Using PBEsol within GPAW 26.7.0, we calculated the lattice parameter a and density of states near the Fermi level of 9 crystals of space group I4/mcm that contain copper. The results are collected in the table.

```
crystal   a (Å)  DOS within 0.2 eV of the Fermi level (states/eV per atom)
CuPt2    6.0790                                                       1.07
CuIr2    6.1129                                                       1.41
CuGe2    6.1220                                                       0.35
Al2Cu    6.0311                                                       0.34
CuRu2    5.9329                                                       1.10
Co2Cu    5.5254                                                       1.09
CuRh2    5.9612                                                       1.54
In2Cu    6.5653                                                       0.36
Zr2Cu    6.6691                                                       1.27
```

Among the crystals considered, Zr2Cu has the largest lattice parameter a (6.6691 Å), while Co2Cu has the smallest (5.5254 Å). Within this table, no clear relation between the density of states near the Fermi level and the lattice parameter a is apparent.